### Films that contain oxygen compared by electron affinity, ionisation energy and minimum direct gap

This table covers 13 films that contain oxygen and gives electron affinity, ionisation energy and minimum direct gap for each. The values come from optB88-vdW calculations run in SIESTA 5.4.2. Before these calculations, each structure was relaxed with PBEsol.

| crystal | crystal structure | film | electron affinity (eV) | ionisation energy (eV) | minimum direct gap (eV) |
|---|---|---|---|---|---|
| ScAl3O6(0001) | – | 9 Å, Sc at the surface | 0.7 | 3.06 | 2.5 |
| Ba2PbO4(001) | I4/mmm | 13.3 Å | 2.2 | 3.70 | 1.6 |
| HfO2(010) | P2_1/c | 10.3 Å | 1.7 | 3.77 | 2.0 |
| BaZnSO(100) | Cmcm | 5.9 Å | 2.1 | 4.36 | 2.2 |
| InAgO2(11-20) | R-3m | 9.9 Å | 4.8 | 5.31 | 0.5 |
| ScAlMgO4(11-20) | R3m | 8.1 Å | 1.9 | 5.78 | 3.8 |
| LiGaO2(11-20) | R-3m | 8.7 Å | 3.5 | 6.14 | 2.6 |
| Ta2O5(110) | Cmmm | 7.4 Å | 4.0 | 6.61 | 3.4 |
| Al3GaO6(0001) | – | 9 Å, Ga at the surface | 2.6 | 6.70 | 4.1 |
| LaNbO4(001) | I4_1/a | 11.5 Å | 3.0 | 6.85 | 3.9 |
| AlGaO3(10-11) | R-3 | 16.1 Å | 4.5 | 7.23 | 2.7 |
| Ga2O3(100) | C2/m | 17.9 Å | 5.1 | 7.27 | 2.2 |
| GeSnO4(100) | P-42_1m | 9.2 Å | 6.6 | 8.12 | 1.5 |

The ionisation energy ranges from 3.06 eV for ScAl3O6(0001) to 8.12 eV for GeSnO4(100). Crystals with a higher ionisation energy tend to have a larger electron affinity. Exceptions exist. Take Al3GaO6(0001): its ionisation energy, 6.70 eV, is higher than that of InAgO2(11-20), 5.31 eV. Yet its electron affinity, 2.6 eV, is smaller than that of InAgO2(11-20), 4.8 eV. Split the table. The 4 crystals that contain gallium average 6.83 eV in ionisation energy, the remaining ones 5.28 eV.